Calculations with LDA, performed in VASP, provide the maximum atomic spin moment and change in volume per atom of the 9 point defects in crystals that contain cadmium gathered in the following table.

```json
[
  {"crystal": "In2CdO4", "crystal structure": "spinel", "defect": "25% Mg", "max. spin moment of an atom (μB)": 0.11, "change in volume (%)": -3.9},
  {"crystal": "MgZnCd2O4", "crystal structure": "P3m1", "defect": "Cu-doped, cell of 32 atoms", "max. spin moment of an atom (μB)": 0.59, "change in volume (%)": -2.3},
  {"crystal": "ZnCdSn2O6", "crystal structure": "R3", "defect": "Cu-doped, cell of 40 atoms", "max. spin moment of an atom (μB)": 0.60, "change in volume (%)": -1.6},
  {"crystal": "MgCdTe2", "crystal structure": "P4/mmm", "defect": "V-doped, cell of 32 atoms", "max. spin moment of an atom (μB)": 1.98, "change in volume (%)": -1.2},
  {"crystal": "CdS", "crystal structure": "wurtzite", "defect": "5.56% Mn", "max. spin moment of an atom (μB)": 4.07, "change in volume (%)": -1.1},
  {"crystal": "Mg3Zn2CdO6", "crystal structure": "P3m1", "defect": "4.17% N", "max. spin moment of an atom (μB)": 0.42, "change in volume (%)": 0.1},
  {"crystal": "Ga2Cd3SnO8", "crystal structure": "Cm", "defect": "6.25% N", "max. spin moment of an atom (μB)": 0.40, "change in volume (%)": 0.2},
  {"crystal": "Mg4CdCuO6", "crystal structure": "P2/m", "defect": "8.33% N", "max. spin moment of an atom (μB)": 0.63, "change in volume (%)": 0.4},
  {"crystal": "Al2CdTe4", "crystal structure": "I-4", "defect": "Sb-doped, cell of 35 atoms", "max. spin moment of an atom (μB)": 0.17, "change in volume (%)": 1.9}
]
```

The change in volume per atom does not follow the maximum atomic spin moment in any recognizable way across these crystals. In terms of maximum atomic spin moment, the table spans from In2CdO4 with 25% Mg, at 0.11 μB, up to CdS with 5.56% Mn, at 4.07 μB. The 6 crystals that contain oxygen have a mean maximum atomic spin moment of 0.46 μB, compared with 2.07 μB for the rest.